### Outward shift of the neighbours and maximum shift of a host atom of iodine vacancies in crystals that contain iodine

The table lists the outward shift of the neighbours and maximum shift of a host atom of 6 iodine vacancies in crystals that contain iodine, calculated with r2SCAN in the unnamed plane-wave code.

```
crystal   crystal structure                                     defect  mean outward shift of neighbours (Å)  max. shift of a host atom (Å)
LaBi2IO4             P4/mmm                I vacancy, cell of 31 atoms                                 0.006                            0.0
La2Al2I            P6_3/mmc                I vacancy, cell of 29 atoms                                −0.057                            0.1
NaI               rock salt                I vacancy, cell of 31 atoms                                −0.073                            0.1
TlGeI3                 Cmcm  I vacancy (site 2 of 2), cell of 29 atoms                                 0.174                            0.3
CsGeI3                  R3m                I vacancy, cell of 44 atoms                                 0.237                            0.4
Hg2AsI                  R3m                I vacancy, cell of 27 atoms                                 0.436                            0.5
```

On the whole, the maximum shift of a host atom is larger where the outward shift of the neighbours is larger. Against this tendency, the I vacancy in LaBi2IO4 has a larger outward shift of the neighbours than the I vacancy in NaI (0.006 Å against −0.073 Å) and still a smaller maximum shift of a host atom (0.0 Å against 0.1 Å).